# Volume per atom and band gap of crystals of space group P-4m2

For 8 crystals of space group P-4m2, the volume per atom and band gap listed here come from calculations with rev-vdW-DF2, carried out in CP2K 2026.2. The mean atomic mass listed in the table is not a result of the calculations. It follows directly from the chemical formula.

```
crystal,mean atomic mass (u),volume per atom (Å³),band gap (eV)
Hg2TeSe,152,33.8,0.000
HgCdTe2,142,36.5,0.000
GeSn2C,81,23.0,0.000
Li2ZnCdAs2,57,19.5,0.000
Al2Ga2As3P,56,22.9,0.959
MgZnSe2,62,25.3,1.560
GaAlP2,40,20.8,1.622
AlBN2,16,8.2,3.126
```

Broadly speaking, a larger band gap goes hand in hand with a lower mean atomic mass in this table. The trend does not always hold. MgZnSe2 has a larger band gap than Li2ZnCdAs2 (1.560 eV against 0.000 eV), yet its mean atomic mass is higher: 62 u compared with 57 u. Among the 3 entries that contain aluminium, the mean band gap is 1.902 eV, while for the others it is 0.312 eV.